Crystals that contain carbon: calculated volume per atom, density and formation energy

For 8 crystals that contain carbon, the volume per atom, density and formation energy listed here were calculated with PET-OMat-S, using UPET 0.3.1. As with any calculations of this type, they do not establish that all of these crystals can be made, and some exist only on paper.

| crystal | structure | volume per atom (Å³) | density (g/cm³) | formation energy (eV/atom) |
|---|---|---|---|---|
| ZrAlC2 | P4/mmm | 11.74 | 5.031 | −0.04 |
| TaVC2 | P-6 | 11.02 | 9.638 | −0.06 |
| Ge2SnPb2C | P3m1 | 26.42 | 7.231 | 0.70 |
| Si3Ge2C | Pm | 17.49 | 3.822 | 0.29 |
| VSiSnC | Pmm2 | 16.49 | 5.279 | 0.61 |
| TiTa2C3 | Cmcm | 10.92 | 11.296 | −0.78 |
| Hf8Al4CN3 | P-3m1 | 16.06 | 10.277 | −1.01 |
| Hf2PbC | P6_3/mmc | 18.21 | 13.137 | −0.66 |

Where the density is higher, the formation energy is usually lower. One exception is Ge2SnPb2C: its density is higher than that of ZrAlC2 (7.231 g/cm³ against 5.031 g/cm³), yet its formation energy, 0.70 eV/atom, is higher than that of ZrAlC2, −0.04 eV/atom.

A further exception is found for Hf2PbC and Hf8Al4CN3. Hf2PbC has the higher density (13.137 g/cm³ against 10.277 g/cm³), yet its formation energy of −0.66 eV/atom is higher than the −1.01 eV/atom of Hf8Al4CN3. At the top of the range in density stands Hf2PbC with 13.137 g/cm³, while Si3Ge2C, with 3.822 g/cm³, sits at the bottom.